# Calculated electron affinity, ionisation energy and minimum direct gap for films that contain selenium

This table holds electron affinity, ionisation energy and minimum direct gap for 9 films that contain selenium, each obtained from revTPSS calculations run in VASP. Before the calculations, each structure was relaxed using PBE.

| crystal | crystal structure | film | electron affinity (eV) | ionisation energy (eV) | minimum direct gap (eV) |
|---|---|---|---|---|---|
| Li4SeS(11-20) | R-3m | 10.4 Å | 1.959 | 5.3 | 3.38 |
| Si5Se2O8(0001) | – | 9 Å, Se at the surface | 3.926 | 6.6 | 2.64 |
| Cd2SeS(11-20) | P3m1 | 8.6 Å | 4.187 | 6.0 | 1.85 |
| GeSe2(100) | Fdd2 | 6.9 Å | 4.177 | 5.4 | 1.33 |
| PbSe(110) | rock salt | 8.8 Å | 3.480 | 4.7 | 1.31 |
| Cd3TeSeS(010) | Imm2 | 8.9 Å | 4.160 | 5.5 | 1.30 |
| In2CdSe4(101) | I-42m | 10.6 Å | 4.672 | 5.9 | 1.20 |
| ZnHg4Se5(11-20) | R3m | 8.7 Å | 4.654 | 5.5 | 0.85 |
| Lu2Sc2SeO5(001) | – | 12 Å, Se at the surface | 4.417 | 4.9 | 0.53 |

The electron affinity and the minimum direct gap tend to move in opposite directions across the table. Cd2SeS(11-20) and PbSe(110) go against this: Cd2SeS(11-20) has the larger electron affinity (4.187 eV against 3.480 eV), yet its minimum direct gap is larger, 1.85 eV against 1.31 eV.